### Table of mean nearest-neighbour distance and density, crystals of three elements

The table below lists the mean nearest-neighbour distance and density of 12 crystals of three elements, calculated with PET-OMAD-S+D3(BJ) in UPET 0.3.1. The mean atomic mass is derived from the formula alone and does not come from the calculations.

| crystal | mean nearest-neighbour distance (Å) | mean atomic mass (u) | density (g/cm³) |
|---|---|---|---|
| ZnCdTe2 (R3m) | 2.65 | 108.25 | 6.013 |
| InAlSb2 (P-4m2) | 2.68 | 96.33 | 5.229 |
| ZnSnAs2 (I-42d) | 2.47 | 83.48 | 5.720 |
| Cd5SeS4 (R3m) | 2.51 | 76.93 | 5.184 |
| LuNbO4 (C2/m) | 1.94 | 55.31 | 6.294 |
| Al5GaAs6 (P-4m2) | 2.43 | 54.51 | 4.075 |
| Ga2InN3 (Cmc2_1) | 1.97 | 49.38 | 6.621 |
| ZnGeN2 (P2_1/c) | 1.88 | 41.51 | 5.889 |
| TeSeO6 (C2) | 1.85 | 37.82 | 4.882 |
| MgZn2O3 (P3m1) | 1.96 | 33.84 | 4.838 |
| AlB5N6 (P-62m) | 1.48 | 13.76 | 2.478 |
| AlB7N8 (Fmm2) | 1.47 | 13.42 | 2.431 |

- Of the crystals in the table, InAlSb2 has the largest mean nearest-neighbour distance (2.68 Å) and AlB7N8 the smallest (1.47 Å).
- Crystals with a larger mean nearest-neighbour distance tend to have a higher mean atomic mass as well.
- The tendency does not hold for Ga2InN3 and LuNbO4. Although the mean nearest-neighbour distance of Ga2InN3 is larger (1.97 Å, compared with 1.94 Å), its mean atomic mass of 49.38 u is lower than the 55.31 u of LuNbO4.